Listed below are 8 crystals of space group R-3m that contain nitrogen with their mean nearest-neighbour distance and formation energy. All values were computed with LDA using CP2K.

| crystal | mean nearest-neighbour distance (Å) | formation energy (eV/atom) |
|---|---|---|
| MgZn3C4N8 | 1.457 | −0.36 |
| YInN2 | 2.357 | −1.11 |
| CaCN2 | 1.526 | −1.12 |
| Y2ScInN4 | 2.320 | −1.66 |
| Y2ScGaN4 | 2.259 | −1.70 |
| YSc2Al2N5 | 2.152 | −1.92 |
| Y2ScAlN4 | 2.238 | −1.95 |
| Sc6AlN7 | 2.182 | −2.27 |

At the two ends of the range in mean nearest-neighbour distance stand YInN2, with 2.357 Å, and MgZn3C4N8, with 1.457 Å. Knowing the mean nearest-neighbour distance of a crystal in this table says little about its formation energy. Down the group, the mean nearest-neighbour distance rises at every step: Y2ScAlN4 2.238 Å, Y2ScGaN4 2.259 Å, Y2ScInN4 2.320 Å.